Cohesive energies of crystals of three elements

Using VASP 6.6.1, I obtained the cohesive energies of 16 crystals of three elements at the Hartree-Fock level. These calculated values are listed in the table. The crystal structures were relaxed beforehand with HSE06. The mean atomic mass follows from the formula and does not depend on the calculations.

| crystal | cohesive energy (eV/atom) | mean atomic mass (u) |
|---|---|---|
| GeSiC2 (P-4m2) | 3.91 | 31 |
| AlCuO2 (R-3m) | 3.49 | 31 |
| SrCaO2 (P4/mmm) | 3.46 | 40 |
| MgGeO3 (R-3) | 3.21 | 29 |
| BeGeN2 (I-42d) | 3.04 | 27 |
| SrMgO2 (P4/mmm) | 3.00 | 36 |
| PNO (I2_12_12_1) | 2.69 | 20 |
| AlCuS2 (R-3m) | 2.51 | 39 |
| MgZnS2 (P3m1) | 2.47 | 38 |
| MgCdS2 (P-4m2) | 2.33 | 50 |
| GaAgO2 (R-3m) | 2.25 | 52 |
| AlAuS2 (P3m1) | 2.19 | 72 |
| MgCdSe2 (P-4m2) | 2.07 | 74 |
| GaCuS2 (R-3m) | 1.96 | 49 |
| BePbN2 (I-42d) | 1.82 | 61 |
| SbNO (I2_12_12_1) | 1.04 | 51 |

Of the crystals in the table, GeSiC2 has the highest cohesive energy, 3.91 eV/atom, and SbNO has the lowest, 1.04 eV/atom. Crystals with a higher mean atomic mass tend to have a lower cohesive energy, although the trend is not strict. I find a departure from this tendency in SrCaO2 and PNO. The mean atomic mass is 40 u for SrCaO2 and 20 u for PNO, so it is higher for SrCaO2, yet the cohesive energy of SrCaO2, 3.46 eV/atom, is higher than the 2.69 eV/atom of PNO. The 3 crystals that contain germanium have a mean cohesive energy of 3.39 eV/atom, compared with 2.41 eV/atom for the remaining ones. With mean atomic masses of 50 u and 51 u, MgCdS2 and SbNO are almost alike in this respect. Their cohesive energies, however, are distinctly different: 2.33 eV/atom and 1.04 eV/atom.